Data set on crystals of four elements, with elastic constant C11, formation energy and elastic constant C13

For 7 crystals of four elements, elastic constant C11, formation energy and elastic constant C13 were calculated with MACE-MPA-0 in MACE and are given in the table. The mean atomic mass was derived from the formula alone.

```
crystal     structure  C11 (GPa)  formation energy (eV/atom)  C13 (GPa)  mean atomic mass (u)
Al6GaBiAs6        R3m        118                       −0.37      43.53                    64
CoNiRuSi6        I4mm        225                       −0.40     169.50                    43
ScHf4AlN2       P-6m2        251                       −1.02      72.70                   102
TiCdAg2O4       P-3m1        131                       −1.30      84.13                    55
BaSr2Ru3O9     P4/mmm        230                       −1.88     133.62                    51
LaTiSeO2       P4/mmm        248                       −2.41      48.53                    60
ZrHfGe2O8         I-4        389                       −2.73     135.12                    45
```

Where the elastic constant C11 was higher, the formation energy was mostly lower. The comparison of ScHf4AlN2 with BaSr2Ru3O9 ran the other way. With 251 GPa against 230 GPa, ScHf4AlN2 had the higher elastic constant C11, yet its formation energy of −1.02 eV/atom was higher than the −1.88 eV/atom of BaSr2Ru3O9. At the top of the range in elastic constant C11 stood ZrHfGe2O8 with 389 GPa, and at the bottom Al6GaBiAs6 with 118 GPa. ScHf4AlN2 and LaTiSeO2 had nearly the same elastic constant C11 (251 GPa and 248 GPa) but clearly different formation energy: −1.02 eV/atom against −2.41 eV/atom.